### Crystals of space group R-3m that contain hydrogen compared by shear modulus and band gap

The table below lists the shear modulus and band gap of 6 crystals of space group R-3m that contain hydrogen, calculated with PBE in VASP. Unlike the other columns, the mean atomic mass is taken from the formula rather than calculated.

| crystal | shear modulus (GPa) | mean atomic mass (u) | band gap (eV) |
|---|---|---|---|
| Na2HCl | 12.40 | 20.61 | 3.97 |
| RbKH2 | 9.58 | 31.65 | 3.11 |
| CsRbH2 | 7.55 | 55.10 | 2.51 |
| Al3GaH12 | 30.92 | 10.17 | 2.02 |
| AgHF2 | 4.76 | 36.72 | 1.66 |
| AlGa3H12 | 29.21 | 15.52 | 0.74 |

As a general tendency, a higher shear modulus goes with a lower mean atomic mass in this table. Compare CsRbH2 with AgHF2. The shear modulus of CsRbH2 is higher (7.55 GPa against 4.76 GPa), yet its mean atomic mass (55.10 u) is higher than that of AgHF2 (36.72 u). For band gaps, PBE usually underestimates the measured values.